In the following table, 6 point defects in crystals that contain iodine are compared by their change in volume per atom, gap between filled and empty levels and substitution energy, as calculated with r2SCAN+D3(BJ) in VASP 6.6.1.

| crystal | crystal structure | defect | change in volume (%) | gap between filled and empty levels (eV) | substitution energy (eV) |
|---|---|---|---|---|---|
| HfIN | R-3m | Y-doped, cell of 24 atoms | 2.1 | 0.00 | 0.5 |
| SbI3 | R-3 | Zn-doped, cell of 32 atoms | −2.7 | 0.00 | 0.3 |
| BiSeI | Pnma | Te-doped, cell of 24 atoms | −0.6 | 0.52 | 1.8 |
| BiSI | Pnma | Cl-doped, cell of 24 atoms | −1.7 | 2.08 | −0.5 |
| SbSI | Pnma | Te-doped, cell of 24 atoms | −0.6 | 0.33 | 1.7 |
| BiI | C2/m | Si-doped, cell of 24 atoms | −1.8 | 0.13 | 1.6 |

For the crystals listed, the gap between filled and empty levels varies without any clear dependence on the substitution energy. The 3 crystals that contain bismuth have a mean gap between filled and empty levels of 0.91 eV, compared with 0.11 eV for the rest.

The defects are neutral, and their energies refer to atoms exchanged with the pure elements.